The following table lists 9 point defects in crystals that contain phosphorus together with their maximum gap near the Fermi level, distance to the site's neighbours and change in volume per atom, values that were obtained from LDA calculations carried out in Quantum ESPRESSO.

```
crystal     crystal structure                                                              defect  max. gap near the Fermi level (eV)  mean distance to neighbours (Å)  change in volume (%)
AlIn3As3P                 R3m                                                            8.33% Mg                               0.327                             2.52                -0.547
Li2ZnCdP2                 R3m  Pd-doped, +2% biaxial strain in the (0001) plane, cell of 24 atoms                               0.381                             2.47                -0.502
GaIn2AsP2                P3m1                                          Zn-doped, cell of 24 atoms                               0.456                             2.41                -0.427
Ca4P2O                   Fmmm  N-doped, +1.5% biaxial strain in the (110) plane, cell of 35 atoms                               1.095                             2.22                 0.543
RuP4                      P-1                                                            8.33% Si                               0.878                             2.32                 0.653
Al2In2As3P                 Pm                                                            12.5% Pb                               0.266                             2.73                 1.339
Al3Ga3As5P               P3m1                                          Te-doped, cell of 48 atoms                               0.919                             2.65                 1.375
Ga5As4P                   I-4                                          In-doped, cell of 30 atoms                               0.657                             2.57                 1.565
SbPO5                    C2/c                                          Cl-doped, cell of 28 atoms                               2.312                             2.02                 6.349
```

- Within this set, Cl-doped SbPO5 has the largest maximum gap near the Fermi level, at 2.312 eV, whereas Al2In2As3P with 12.5% Pb has the smallest maximum gap near the Fermi level, at 0.266 eV.
- Broadly speaking, the maximum gap near the Fermi level falls as the distance to the site's neighbours rises in this set, so that crystals with a larger distance to the site's neighbours mostly show a smaller maximum gap near the Fermi level.
- An exception can be seen in Te-doped Al3Ga3As5P compared with Pd-doped Li2ZnCdP2, since Te-doped Al3Ga3As5P has a larger distance to the site's neighbours (2.65 Å as opposed to 2.47 Å) but a larger maximum gap near the Fermi level (0.919 eV as opposed to 0.381 eV).
- The 3 crystals that contain indium have a mean maximum gap near the Fermi level of 0.350 eV, while the remaining ones have a mean of 1.040 eV.